Point defects in crystals that contain sulfur: defect formation energy and maximum shift of a host atom

For 10 point defects in crystals that contain sulfur, the table gives the defect formation energy and maximum shift of a host atom as calculated in VASP at the PBEsol level.

\begin{tabular}{lrrrr}
\hline
crystal & crystal structure & defect & defect formation energy (eV) & max. shift of a host atom (Å) \\
\hline
SnPb4TeS4 & Cm & Te interstitial, cell of 31 atoms & 2.42 & 0.9 \\
InPS4 & I-4 & H interstitial, cell of 31 atoms & 1.36 & 0.7 \\
Cd3TeSeS & P3m1 & Te vacancy, cell of 23 atoms & 2.06 & 0.6 \\
Sn4Se5S3 & Cm & Se vacancy (site 1 of 3), cell of 23 atoms & 1.10 & 0.6 \\
InAgS2 & I-42d & In-on-Ag antisite, cell of 32 atoms & 0.93 & 0.2 \\
Sc2CS & R3m & C vacancy, cell of 27 atoms & 0.58 & 0.2 \\
Ga2In4Se5S & – & Ga-on-In antisite (site 2 of 4), sheet, cell of 36 atoms & -0.15 & 0.2 \\
SnSeS & R3m & Se-on-Sn antisite (site 2 of 2), cell of 24 atoms & 1.71 & 0.1 \\
SnS2 & Fd-3m & Cu interstitial, cell of 25 atoms & -0.35 & 0.0 \\
ReSeS & F-43m & S-on-Se antisite, cell of 24 atoms & -0.10 & 0.0 \\
\hline
\end{tabular}

There is a tendency for the defect formation energy to be higher when the maximum shift of a host atom is larger. The tendency does not hold for the Se vacancy in Sn4Se5S3 and the Se-on-Sn antisite in SnSeS. Although the Se vacancy in Sn4Se5S3 has a larger maximum shift of a host atom (0.6 Å against 0.1 Å), its defect formation energy of 1.10 eV is lower than the 1.71 eV of the Se-on-Sn antisite in SnSeS. The defects carry no charge. Atoms removed or added are exchanged with the pure elements.